**Computed maximum shift of a host atom, defect formation energy and outward shift of the neighbours for a set of point defects in crystals that contain silicon**

Here we compare 8 point defects in crystals that contain silicon in terms of their maximum shift of a host atom, defect formation energy and outward shift of the neighbours. The values were computed with PBE, using VASP.

| crystal | crystal structure | defect | max. shift of a host atom (Å) | defect formation energy (eV) | mean outward shift of neighbours (Å) |
|---|---|---|---|---|---|
| TiCoSi | P-62m | Si vacancy (next to 3 Co and 6 Ti), cell of 26 atoms | 0.22 | 3.3 | -0.112 |
| Si4GeC3 | P-43m | Ge vacancy, cell of 31 atoms | 0.11 | 1.1 | -0.112 |
| Si3C | P-4m2 | C vacancy, cell of 31 atoms | 0.33 | 2.1 | -0.070 |
| BeCdSi2P4 | I-4 | Be vacancy, cell of 31 atoms | 0.08 | 2.9 | -0.064 |
| MoSiGe | I4mm | Ge-on-Si antisite, cell of 27 atoms | 0.03 | 0.5 | 0.021 |
| SnGeSiC | P3m1 | Ge-on-Si antisite, cell of 36 atoms | 0.06 | 0.4 | 0.058 |
| OsSi | P2_13 | Os-on-Si antisite, cell of 32 atoms | 0.35 | 4.0 | 0.081 |
| HfTi2Si3C6 | P31m | Hf-on-Ti antisite, cell of 36 atoms | 0.10 | 0.4 | 0.095 |

As a rule, crystals with a larger maximum shift of a host atom also tend to have a higher defect formation energy, though the tendency is not strict. One exception is the Ge vacancy in Si4GeC3: its maximum shift of a host atom of 0.11 Å is larger than that of the Be vacancy in BeCdSi2P4 (0.08 Å), but its defect formation energy, 1.1 eV, is lower than the 2.9 eV of the Be vacancy in BeCdSi2P4. A useful split is between the 3 crystals that contain germanium and the others. The mean defect formation energy is 0.7 eV for the former and 2.5 eV for the latter. The energies listed are for neutral defects, where atoms are exchanged with the pure elements.